# Table of density of states near the Fermi level and work function: films with (001) faces

We calculated the density of states near the Fermi level and work function of 7 films with (001) faces with MS2 in GPAW 26.7.0 and give the results in the table. All structures used here come from an earlier relaxation with PBEsol.

```
crystal         crystal structure    film  DOS within 0.2 eV of the Fermi level (states/eV per atom)  work function (eV)
AlAs(001)               rock salt  13.1 Å                                                      0.388                 4.8
Al(001)                       fcc   4.0 Å                                                      0.517                 4.5
Ta3Si2Ge4(001)                 C2  20.0 Å                                                      0.532                 4.4
ScBi(001)               rock salt   8.9 Å                                                      0.177                 4.0
TiSi2(001)                   Fddd   4.3 Å                                                      0.713                 3.9
Nb(001)                       bcc  19.6 Å                                                      1.254                 3.7
TaC(001)                rock salt  11.1 Å                                                      0.314                 3.6
```

There is no clear connection here between the density of states near the Fermi level and the work function. The work function ranges from 3.6 eV for TaC(001) up to 4.8 eV for AlAs(001).